# Calculated density of states near the Fermi level and work function of films with (001) faces

This table covers 11 films with (001) faces. The density of states near the Fermi level and work function shown for each were computed with revPBE, and the runs were done in GPAW 26.7.0. Structure relaxation had been done separately, with PBE.

| crystal | crystal structure | film | DOS within 0.2 eV of the Fermi level (states/eV per atom) | work function (eV) |
|---|---|---|---|---|
| CoMoSi(001) | Pnma | 10.4 Å | 0.93 | 4.290 |
| Al4Ni(001) | I4/m | 9.7 Å | 0.33 | 4.121 |
| Au2Pd(001) | – | 12 Å, Au at the surface | 0.43 | 4.983 |
| IrSi(001) | Pnma | 12.6 Å | 0.47 | 4.674 |
| In(001) | bcc | 11.5 Å | 0.54 | 3.664 |
| AuSb2(001) | Pa-3 | 6.8 Å | 0.66 | 4.291 |
| Ti2NbN3(001) | I4/mmm | 6.5 Å | 0.35 | 2.898 |
| GaW4S8(001) | F-43m | 9.8 Å | 0.36 | 4.572 |
| GaAu(001) | – | 10 Å, Ga at the surface | 0.48 | 4.127 |
| Au3Sn8Pb4(001) | – | 10 Å, Pb at the surface | 0.50 | 3.782 |
| Nb4AlTe8(001) | F-43m | 16.9 Å | 0.46 | 4.684 |

In this table, CoMoSi(001) has the highest density of states near the Fermi level, at 0.93 states/eV per atom, and Al4Ni(001) the lowest, at 0.33 states/eV per atom. The work function and the density of states near the Fermi level do not show any clear connection across these crystals. The work function of CoMoSi(001) (4.290 eV) is close to that of AuSb2(001) (4.291 eV), yet their density of states near the Fermi level differs clearly, at 0.93 states/eV per atom and 0.66 states/eV per atom.